Values of effective electron mass, minimum direct gap and volume per atom for 8 crystals that contain carbon are given below. They were calculated with VASP 6.6.1 at the r2SCAN level.

| crystal | structure | electron mass (mₑ) | minimum direct gap (eV) | volume per atom (Å³) |
|---|---|---|---|---|
| Ge2C3 | R-3m | 0.172 | 0.38 | 10.91 |
| SiCO4 | P321 | 0.650 | 6.57 | 11.29 |
| LuScC3N6 | Cm | 0.937 | 2.60 | 11.55 |
| NaCO2 | P2_1/c | 2.594 | 3.81 | 11.56 |
| VGaC2 | P6_3mc | 0.713 | 0.91 | 12.08 |
| Sc3C2F | P-3m1 | 0.428 | 0.74 | 13.23 |
| K2PtC2 | P-3m1 | 0.258 | 1.08 | 23.76 |
| Ba2Na2CS | P-6m2 | 0.265 | 0.65 | 25.24 |

The minimum direct gap ranges from 0.38 eV for Ge2C3 to 6.57 eV for SiCO4. Where the minimum direct gap is larger, the effective electron mass is mostly larger too. Compare SiCO4 with LuScC3N6. The minimum direct gap is 6.57 eV for SiCO4 and 2.60 eV for LuScC3N6. The effective electron mass is 0.650 mₑ for SiCO4 and 0.937 mₑ for LuScC3N6, so SiCO4 has the smaller effective electron mass despite its larger minimum direct gap.